### Density of states near the Fermi level and work function: calculated values for films that contain silicon

This table gives calculated values of the density of states near the Fermi level and work function for 13 films that contain silicon, obtained with WC in SIESTA. The structures were not relaxed with the method used here but were obtained earlier with PBE.

\begin{tabular}{lrrrr}
\hline
crystal & crystal structure & film & DOS within 0.2 eV of the Fermi level (states/eV per atom) & work function (eV) \\
\hline
Si4Ge2SnC3(11-20) & R3m & 5.3 Å & 0.23 & 4.43 \\
MoSi3C4(11-20) & P3m1 & 7.8 Å & 0.27 & 4.75 \\
Si2Ge2SnC(100) & Imm2 & 5.8 Å & 0.30 & 4.74 \\
NiPdSi2(100) & P2\_1 & 4.5 Å & 0.44 & 4.79 \\
Pt2SiGe(100) & Pmn2\_1 & 5.5 Å & 0.45 & 4.76 \\
TiTa2Si6(001) & C222 & 19.8 Å & 0.50 & 4.04 \\
CoNiSiGe(100) & P2\_1 & 9.1 Å & 0.53 & 4.48 \\
HfTiSi2(010) & P2\_1/m & 7.4 Å & 0.60 & 3.58 \\
ZnCo3Si5(11-20) & P3m1 & 3.8 Å & 0.68 & 4.49 \\
HfTaSi(110) & Fmmm & 8.9 Å & 0.76 & 3.65 \\
ZrNbSiB(11-20) & R3m & 6.8 Å & 0.77 & 3.83 \\
LaSi(010) & Pnma & 6.0 Å & 1.09 & 2.73 \\
NbNiSi(110) & half-Heusler & 4.0 Å & 1.17 & 4.20 \\
\hline
\end{tabular}

As a rule, a higher density of states near the Fermi level goes with a smaller work function, though not in every case. Pt2SiGe(100) and Si4Ge2SnC3(11-20) run against this tendency. Although the density of states near the Fermi level of Pt2SiGe(100) is higher, 0.45 states/eV per atom as against 0.23 states/eV per atom, its work function (4.76 eV) is larger than that of Si4Ge2SnC3(11-20) (4.43 eV). A further case is given by NbNiSi(110), whose density of states near the Fermi level is 1.17 states/eV per atom and thus higher than that of HfTiSi2(010) (0.60 states/eV per atom). Its work function, however, is larger: 4.20 eV for NbNiSi(110) against 3.58 eV for HfTiSi2(010). The mean density of states near the Fermi level is 0.27 states/eV per atom for the 3 crystals that contain carbon and 0.70 states/eV per atom for all others. No crystal in the table exceeds the density of states near the Fermi level of NbNiSi(110), which is 1.17 states/eV per atom, and none falls below that of Si4Ge2SnC3(11-20), which is 0.23 states/eV per atom.